**Calculated Poisson's ratio, lattice parameter a and transverse speed of sound of crystals with the rock-salt structure**

In SevenNet, with SevenNet-0, the Poisson's ratio, lattice parameter a and transverse speed of sound were calculated for 9 crystals with the rock-salt structure, and the table reports the results.

| crystal | Poisson's ratio | a (Å) | transverse speed of sound (km/s) |
|---|---|---|---|
| HfC | 0.2528 | 4.6503 | 3.5 |
| NiS | 0.4334 | 4.7399 | 1.9 |
| LiCl | 0.2741 | 5.1369 | 3.3 |
| ScAs | 0.3322 | 5.4936 | 2.5 |
| YAs | 0.2946 | 5.8442 | 2.5 |
| PbS | 0.3005 | 6.0104 | 1.8 |
| PbSe | 0.3040 | 6.2229 | 1.5 |
| SnTe | 0.2591 | 6.4091 | 2.1 |
| PbTe | 0.2606 | 6.5674 | 1.7 |

In general, a larger lattice parameter a goes with a lower transverse speed of sound in this table. The tendency does not hold for YAs and NiS. Of the two, YAs has the larger lattice parameter a (5.8442 Å against 4.7399 Å), while its transverse speed of sound is higher: 2.5 km/s against 1.9 km/s. The 3 crystals that contain lead have a mean transverse speed of sound of 1.7 km/s, the others one of 2.6 km/s. Down one group of the periodic table, the series PbS 1.8 km/s, PbSe 1.5 km/s, PbTe 1.7 km/s shows a transverse speed of sound that goes up at some steps and down at others. The highest transverse speed of sound in the table belongs to HfC (3.5 km/s), the lowest to PbSe (1.5 km/s).